Single layers, mean nearest-neighbour distance and minimum direct gap

Here you find 7 single layers, each with its mean nearest-neighbour distance and minimum direct gap. These numbers come from revPBE+D3(BJ) calculations run in Quantum ESPRESSO.

| crystal | mean nearest-neighbour distance (Å) | minimum direct gap (eV) |
|---|---|---|
| BiSbTeSe2 | 2.8912 | 1.3 |
| BiAsTeSe2 | 2.7959 | 1.3 |
| In2SeS | 2.5981 | 1.9 |
| InS | 2.5414 | 2.0 |
| Ga2SeS | 2.4087 | 2.4 |
| Al2SeS | 2.3797 | 2.8 |
| GeC | 1.8712 | 2.2 |

The mean nearest-neighbour distance and the minimum direct gap tend to move in opposite directions: where the mean nearest-neighbour distance is larger, the minimum direct gap is usually smaller. An exception: Ga2SeS has a mean nearest-neighbour distance of 2.4087 Å and GeC one of 1.8712 Å, so the mean nearest-neighbour distance of Ga2SeS is larger. Even so, the minimum direct gap of Ga2SeS (2.4 eV) is larger than that of GeC (2.2 eV). Splitting the table helps here: the 4 crystals that contain sulfur have an average minimum direct gap of 2.3 eV, the other crystals one of 1.6 eV.